Here we compare band gap, work function and surface energy for 9 films that contain phosphorus. The values come from calculations with PBEsol, run in VASP.

```
crystal         crystal structure    film  band gap (eV)  work function (eV)  surface energy (J/m²)
MnFeP2(010)                Pmn2_1  10.4 Å          0.000               4.925                   2.95
MnCo2WP2(100)              Pmn2_1   5.3 Å          0.000               4.810                   2.62
Ru2P(111)            antifluorite   6.3 Å          0.000               4.744                   2.08
TaNbP2(010)                  Imm2  10.0 Å          0.000               4.726                   3.01
YRu2P2(100)                I4/mmm   4.0 Å          0.000               4.379                   2.16
CaPd2P2(100)               I4/mmm   4.1 Å          0.000               4.040                   1.05
CaFe2AsP(100)                I4mm   3.9 Å          0.000               4.006                   1.67
SrIn2P2(11-20)           P6_3/mmc   6.1 Å          0.000               4.004                   0.88
KNi2Sb2P2(100)               Immm  15.7 Å          0.000               3.932                   0.87
```

Look at surface energy and work function side by side. A higher surface energy usually comes with a larger work function. Not every crystal fits. TaNbP2(010) has a higher surface energy than MnCo2WP2(100) (3.01 J/m² against 2.62 J/m²), but a smaller work function (4.726 eV against 4.810 eV). Of all the crystals here, TaNbP2(010) has the highest surface energy. Its value is 3.01 J/m². The lowest surface energy is that of KNi2Sb2P2(100), 0.87 J/m².